**Computed minimum direct gap and effective electron mass of selected crystals of three elements**

This table holds calculated minimum direct gap and effective electron mass for 11 crystals of three elements. The calculations were done in SIESTA at the vdW-DF2 level. The crystal structures had been relaxed with r2SCAN before these calculations. One column, the mean atomic mass, comes from the formula rather than from the calculations.

| crystal | structure | minimum direct gap (eV) | electron mass (mₑ) | mean atomic mass (u) |
|---|---|---|---|---|
| LaBi3O8 | Cm | 1.2 | 1.820 | 74 |
| TiRuO3 | R3c | 0.5 | 1.383 | 39 |
| LaAlO3 | R-3c | 4.1 | 0.969 | 43 |
| NaSbO3 | Cmcm | 1.0 | 0.485 | 39 |
| Sc2Hg3Sb4 | P-43m | 0.6 | 0.450 | 131 |
| NaSbO3 | P4/mbm | 1.5 | 0.363 | 39 |
| HfGeO4 | Cmmm | 1.5 | 0.340 | 53 |
| RbPbCl3 | cubic perovskite | 2.2 | 0.275 | 80 |
| LiGaSe2 | I-42d | 2.2 | 0.245 | 59 |
| InAlN2 | Cm | 1.5 | 0.191 | 42 |
| Al2SbAs | R3m | 0.6 | 0.111 | 63 |

Sorting the crystals by effective electron mass does not bring the minimum direct gap into any recognisable order. If we separate the 6 crystals that contain oxygen from the rest, their mean effective electron mass is 0.893 mₑ, against 0.254 mₑ for the rest. Of the crystals in the table, LaBi3O8 has the largest effective electron mass (1.820 mₑ) and Al2SbAs the smallest (0.111 mₑ).